Crystals that contain tin: band gaps

The table lists the band gaps of 9 crystals that contain tin, calculated with PBEsol+D3(BJ) in GPAW 26.7.0. The geometries used were relaxed with PBE in advance. The mean atomic mass is fixed by the formula and does not depend on the calculations.

\begin{tabular}{lrr}
\hline
crystal & mean atomic mass (u) & band gap (eV) \\
\hline
CaHgSn2 (P4/mmm) & 120 & 0.00 \\
SiSn2Pb (Pmm2) & 118 & 0.00 \\
Cu2ZnSnSe4 (I-4) & 78 & 0.00 \\
BeSnAs2 (R3m) & 69 & 0.00 \\
SnO2 (Pbcn) & 50 & 0.89 \\
NaLaSn2O6 (Fm-3m) & 50 & 1.23 \\
GeSnO4 (Pmn2\_1) & 43 & 0.61 \\
SnSiO4 (Pmn2\_1) & 35 & 1.67 \\
SnC2O6 (C222) & 27 & 1.96 \\
\hline
\end{tabular}

On the whole, the mean atomic mass falls as the band gap rises. NaLaSn2O6 and GeSnO4 run against this: NaLaSn2O6 has the larger band gap (1.23 eV against 0.61 eV), yet its mean atomic mass is higher, 50 u against 43 u. The 5 crystals that contain oxygen have a mean band gap of 1.27 eV, against 0.00 eV for the others.